Density and volume per atom of crystals of two elements

For this table we took 13 crystals of two elements and ran LDA calculations in CP2K to get their density and volume per atom. Mean atomic mass was taken straight from the formula rather than from the calculations.

| crystal | density (g/cm³) | mean atomic mass (u) | volume per atom (Å³) |
|---|---|---|---|
| TiO2 (fluorite) | 4.996 | 26.62 | 8.85 |
| TiNi3 (Cu3Au type) | 8.525 | 55.99 | 10.91 |
| Si3C2 (Imm2) | 3.080 | 21.66 | 11.68 |
| Mo4S3 (R-3m) | 7.553 | 68.57 | 15.07 |
| TiAl2 (I4/mmm) | 3.681 | 33.94 | 15.31 |
| TiAs (NiAs type) | 6.113 | 61.39 | 16.68 |
| In2S3 (R-3m) | 5.095 | 65.16 | 21.24 |
| CuSn4 (Ccce) | 7.861 | 107.68 | 22.75 |
| Si3Sn (Fmm2) | 3.544 | 50.74 | 23.77 |
| AsTe (NiAs type) | 6.757 | 101.26 | 24.89 |
| InSb2 (P6/mmm) | 7.446 | 119.45 | 26.64 |
| GaSe (zinc blende) | 4.561 | 74.35 | 27.07 |
| InBi (P4/mmm) | 9.575 | 161.90 | 28.08 |

- Looking down the volume per atom column, InBi came out on top with 28.08 Å³, while TiO2 was at the other end with 8.85 Å³.
- When we lined up volume per atom against mean atomic mass, the crystals with a larger volume per atom mostly had a higher mean atomic mass too, though not in every case.
- Si3Sn and Mo4S3 were among the cases that broke the trend. With 23.77 Å³, Si3Sn had a volume per atom that was larger than the 15.07 Å³ of Mo4S3, and still its mean atomic mass of 50.74 u was lower than the 68.57 u of Mo4S3.
- Among the 4 crystals that contain titanium, the average volume per atom was 12.94 Å³, against 22.35 Å³ among all the others.

The densities from LDA were probably slightly high, since LDA usually gives volumes slightly smaller than measured.